Listed below are 6 palladium-doped crystals, each with its change in volume per atom and substitution energy as calculated with r2SCAN+rVV10 in the unnamed plane-wave code.

```
crystal	crystal structure	defect	change in volume (%)	substitution energy (eV)
LaAlO3	R-3c	Pd-doped, cell of 40 atoms	2.75	8.9
NiCu	P4/mmm	Pd-doped, cell of 32 atoms	1.48	-0.2
MoS2	P6_3/mmc	Pd-doped, cell of 54 atoms	0.74	5.1
Cu2ZnSnSe4	I-42m	Pd-doped, cell of 32 atoms	0.73	0.8
Ta2O5	Cmmm	Pd-doped, cell of 28 atoms	-0.67	11.8
CdS	zinc blende	Pd-doped, cell of 32 atoms	-1.12	2.7
```

No clear connection between the change in volume per atom and the substitution energy appears in these data. At the top of the range in substitution energy stands Pd-doped Ta2O5 with 11.8 eV, while Pd-doped NiCu, with -0.2 eV, sits at the bottom.

Only neutral defects are treated, and their energies are for atoms exchanged with the pure elements.